Calculated density, minimum direct gap and volume per atom of crystals of three elements

We calculated the density, minimum direct gap and volume per atom of 8 crystals of three elements. The calculations used PBEsol and were run in Quantum ESPRESSO. Unlike the other columns, the mean atomic mass was not calculated. It is taken from the formula.

| crystal | mean atomic mass (u) | density (g/cm³) | minimum direct gap (eV) | volume per atom (Å³) |
|---|---|---|---|---|
| Ti3SiO8 (Cmmm) | 24.97 | 4.3 | 1.56 | 9.7 |
| LiNbO3 (C2/c) | 29.57 | 4.1 | 3.69 | 11.9 |
| W3MoO12 (P4mm) | 52.47 | 6.3 | 0.18 | 13.9 |
| Cu2PbO2 (C2/c) | 73.26 | 8.4 | 0.71 | 14.5 |
| BaHfN2 (R3m) | 85.96 | 7.4 | 2.28 | 19.4 |
| Hf2SnO6 (C2) | 63.52 | 4.6 | 3.70 | 23.1 |
| MgZn2Te3 (I-4m2) | 89.64 | 5.0 | 1.47 | 29.7 |
| Sr3AsCl3 (Pm-3m) | 63.45 | 3.4 | 1.49 | 31.1 |

In general, a higher mean atomic mass goes with a larger volume per atom. Compare BaHfN2 with Sr3AsCl3. The mean atomic mass is 85.96 u for BaHfN2 and 63.45 u for Sr3AsCl3. The volume per atom is 19.4 Å³ for BaHfN2 and 31.1 Å³ for Sr3AsCl3, so it is smaller for the crystal with the higher mean atomic mass. The 5 crystals that contain oxygen have a mean volume per atom of 14.6 Å³. The others have a mean of 26.7 Å³.